## Computed values of Debye temperature and shear modulus for crystals of space group R3

Listed here are 9 crystals of space group R3 together with their Debye temperature and shear modulus, each calculated with SevenNet-0 in SevenNet.

| crystal | elastic Debye temperature (K) | shear modulus (GPa) |
|---|---|---|
| La5YO9 | 279.1 | 27.97 |
| Co4Se7S | 325.7 | 42.59 |
| NaNb2AgO6 | 341.6 | 30.40 |
| ZrTiMn2O6 | 438.3 | 42.93 |
| Y3AlO6 | 510.9 | 64.85 |
| Sc3InO6 | 546.4 | 66.78 |
| Mg2HfSiO6 | 580.5 | 82.17 |
| Mg2ZrSiO6 | 658.2 | 79.49 |
| Mg2TiSiO6 | 732.5 | 83.36 |

The highest shear modulus in the table belongs to Mg2TiSiO6, at 83.36 GPa. The lowest belongs to La5YO9, at 27.97 GPa. On the whole, the shear modulus is higher where the Debye temperature is higher, though the tendency is not strict.

Comparing NaNb2AgO6 with Co4Se7S gives a counterexample. The Debye temperature is higher for NaNb2AgO6 (341.6 K against 325.7 K), while the shear modulus is lower (30.40 GPa against 42.59 GPa). For Mg2TiSiO6 83.36 GPa, Mg2ZrSiO6 79.49 GPa, Mg2HfSiO6 82.17 GPa, which differ only by one element taken down its group, no uniform direction of change in the shear modulus is found. Taking the 3 crystals that contain silicon as a group gives a mean shear modulus of 81.67 GPa, compared with 45.92 GPa for the rest of the table. The calculations say nothing about whether all of these crystals can be made. Some of them have not been made and exist only as proposals.